The table below lists the effective hole mass, formation energy and minimum direct gap of 12 crystals that contain oxygen, as I calculated them with PBEsol in GPAW 26.7.0. No calculation was needed for the mean atomic mass, since the formula fixes it.

| crystal | mean atomic mass (u) | hole mass (mₑ) | formation energy (eV/atom) | minimum direct gap (eV) |
|---|---|---|---|---|
| Hf2TiSiO8 (I-4m2) | 47 | 5.599 | −3.21 | 3.780 |
| SrHf2SnO6 (Pmm2) | 66 | 0.714 | −2.94 | 2.994 |
| LaYScBiO6 (Pm) | 58 | 2.274 | −2.83 | 1.991 |
| ScInB2O6 (R-3) | 28 | 1.499 | −2.60 | 4.408 |
| Sr2ZrPbO6 (P4/m) | 57 | 1.179 | −2.57 | 1.737 |
| Ca2TiPbO6 (I4/m) | 43 | 2.778 | −2.44 | 1.688 |
| Mg3CdO4 (Pm) | 31 | 1.208 | −2.22 | 1.711 |
| NbInO4 (P-4m2) | 45 | 1.554 | −2.22 | 2.347 |
| YAgSO (R3m) | 61 | 0.519 | −1.76 | 1.111 |
| RbCdH2I3O (Cc) | 75 | 0.822 | −1.12 | 2.597 |
| PbSeO4 (C2/c) | 58 | 0.615 | −0.89 | 3.403 |
| GeSnCO (R3m) | 55 | 0.536 | 0.00 | 1.549 |

In this table the largest effective hole mass belongs to Hf2TiSiO8, with 5.599 mₑ, and the smallest effective hole mass to YAgSO, with 0.519 mₑ. Crystals with a larger effective hole mass mostly have a lower formation energy. I note NbInO4 and SrHf2SnO6 as one departure from the rule. The effective hole mass of NbInO4 (1.554 mₑ) is larger than that of SrHf2SnO6 (0.714 mₑ), and still its formation energy, −2.22 eV/atom, is higher than −2.94 eV/atom.